## Fermi velocity and volume per atom calculated for crystals of space group P4/mmm

The following table gives the Fermi velocity and volume per atom of 12 crystals of space group P4/mmm, as calculated in CP2K with PBE+D3(BJ). Unlike the other columns, the mean atomic mass comes from the formula alone, not from the calculations.

| crystal | mean atomic mass (u) | mean Fermi velocity (×10⁵ m/s) | volume per atom (Å³) |
|---|---|---|---|
| InAu | 155.9 | 13.1 | 20.358 |
| Al2AsN | 35.7 | 3.8 | 13.531 |
| CuAu | 130.3 | 10.5 | 14.360 |
| CdSnS2 | 73.8 | 7.0 | 22.120 |
| AlAuO2 | 64.0 | 2.2 | 12.573 |
| AgAu | 152.4 | 12.6 | 16.943 |
| CuPbPF | 80.2 | 10.3 | 18.905 |
| Na2AgN | 42.0 | 2.3 | 23.109 |
| GaSb | 95.7 | 10.7 | 23.748 |
| CuGePF | 46.5 | 10.8 | 14.681 |
| CuCl2 | 44.8 | 4.1 | 24.953 |
| CaTe3 | 105.7 | 15.5 | 31.778 |

At the upper end of the Fermi velocity values is CaTe3, with 15.5 ×10⁵ m/s. At the lower end is AlAuO2, with 2.2 ×10⁵ m/s. In most cases, a higher mean atomic mass goes together with a higher Fermi velocity. Compare CuPbPF and CuGePF: the mean atomic mass is higher for CuPbPF (80.2 u as opposed to 46.5 u), yet the Fermi velocity of CuPbPF is lower, at 10.3 ×10⁵ m/s against 10.8 ×10⁵ m/s. The same departure from the tendency is seen for AlAuO2 relative to Al2AsN. AlAuO2 has a higher mean atomic mass, 64.0 u as opposed to 35.7 u. Its Fermi velocity is nevertheless lower, at 2.2 ×10⁵ m/s compared with 3.8 ×10⁵ m/s for Al2AsN.